**Calculated volume per atom, density and Fermi velocity for crystals that contain tantalum**

I calculated the volume per atom, density and Fermi velocity of 8 crystals that contain tantalum with r2SCAN in VASP, and the table below lists the results. Unlike the other columns, the mean atomic mass needs no calculation, since the formula fixes it.

| crystal | structure | volume per atom (Å³) | mean atomic mass (u) | density (g/cm³) | mean Fermi velocity (×10⁵ m/s) |
|---|---|---|---|---|---|
| BaTaSe2 | P-6m2 | 27.1 | 119 | 7.3 | 5.2 |
| TaNbP2 | Pmm2 | 15.9 | 84 | 8.8 | 3.7 |
| TaNbB2 | P4/mmm | 12.1 | 74 | 10.1 | 5.5 |
| TaGe | rock salt | 18.0 | 127 | 11.7 | 6.2 |
| HfTaC2 | R-3m | 11.7 | 96 | 13.6 | 7.9 |
| HfTaC2 | P4/mmm | 11.7 | 96 | 13.6 | 8.5 |
| TaW | R-3m | 17.4 | 182 | 17.4 | 5.2 |
| TaIr3 | Cu3Au type | 14.9 | 189 | 21.1 | 6.5 |

On the whole, the volume per atom is smaller where the Fermi velocity is higher. TaGe does not fit this: its Fermi velocity is higher than that of TaNbP2 (6.2 ×10⁵ m/s against 3.7 ×10⁵ m/s), yet its volume per atom is larger (18.0 Å³ against 15.9 Å³).